### Calculated formation energy and mean nearest-neighbour distance of crystals that contain sulfur

The table below lists the formation energy and mean nearest-neighbour distance of 8 crystals that contain sulfur, calculated at the PET-OMAD-S level with UPET. Unlike the other columns, the mean atomic mass was obtained from the formula rather than from the calculations.

| crystal | mean atomic mass (u) | formation energy (eV/atom) | mean nearest-neighbour distance (Å) |
|---|---|---|---|
| Pb6Te2Se3S (Pm) | 147.28 | -0.4725 | 3.0492 |
| HgSnTeS (R3m) | 119.74 | -0.0973 | 2.7137 |
| Ba2TiSbS6 (P-3m1) | 63.66 | -1.2972 | 2.6392 |
| Hg4Se3S (P3m1) | 133.92 | -0.1926 | 2.6111 |
| Pt3TeSe3S2 (R3) | 112.65 | -0.3879 | 2.4710 |
| MgSc4ZnS8 (F-43m) | 37.57 | -1.7381 | 2.4301 |
| Cu2SnS3 (Cc) | 57.00 | -0.3687 | 2.2941 |
| MgS2 (R-3m) | 29.48 | -0.9005 | 2.2523 |

Of all entries, Pb6Te2Se3S shows the largest mean nearest-neighbour distance, 3.0492 Å, and MgS2 the smallest, 2.2523 Å. A higher mean atomic mass is mostly found in crystals whose mean nearest-neighbour distance is also larger. For HgSnTeS and Hg4Se3S the tendency does not hold. With 2.7137 Å, the mean nearest-neighbour distance of HgSnTeS is larger than the 2.6111 Å of Hg4Se3S, yet its mean atomic mass, 119.74 u, is lower than 133.92 u. With mean nearest-neighbour distances of 2.6392 Å and 2.6111 Å, Ba2TiSbS6 and Hg4Se3S are nearly alike in this respect, whereas their mean atomic masses, 63.66 u and 133.92 u, are clearly not.